Comparison of crystals that contain potassium by volume per atom, density, effective electron mass and minimum direct gap

Below are the volume per atom, density, effective electron mass and minimum direct gap of 8 crystals that contain potassium, obtained from r2SCAN calculations in GPAW 26.7.0.

<table>
<tr><th>crystal</th><th>structure</th><th>volume per atom (Å³)</th><th>density (g/cm³)</th><th>electron mass (mₑ)</th><th>minimum direct gap (eV)</th></tr>
<tr><td>K2SiF6</td><td>Fm-3m</td><td>14.289</td><td>2.8</td><td>0.56</td><td>8.61</td></tr>
<tr><td>KF</td><td>rock salt</td><td>18.723</td><td>2.6</td><td>0.55</td><td>6.94</td></tr>
<tr><td>K2AgBiCl6</td><td>Fm-3m</td><td>30.518</td><td>3.3</td><td>0.38</td><td>3.14</td></tr>
<tr><td>K2S</td><td>antifluorite</td><td>33.502</td><td>1.8</td><td>0.38</td><td>2.98</td></tr>
<tr><td>K4ZnP2</td><td>R-3m</td><td>33.804</td><td>2.0</td><td>0.30</td><td>1.43</td></tr>
<tr><td>K4CdSb2</td><td>R-3m</td><td>44.587</td><td>2.7</td><td>0.25</td><td>1.23</td></tr>
<tr><td>K2Te</td><td>antifluorite</td><td>45.531</td><td>2.5</td><td>0.32</td><td>2.65</td></tr>
<tr><td>KBaI3</td><td>P4/mbm</td><td>55.347</td><td>3.3</td><td>0.40</td><td>3.89</td></tr>
</table>

K2SiF6 has the largest minimum direct gap in the table, at 8.61 eV, and K4CdSb2 the smallest, at 1.23 eV. Ordered by effective electron mass, the crystals fall roughly into the same order of minimum direct gap.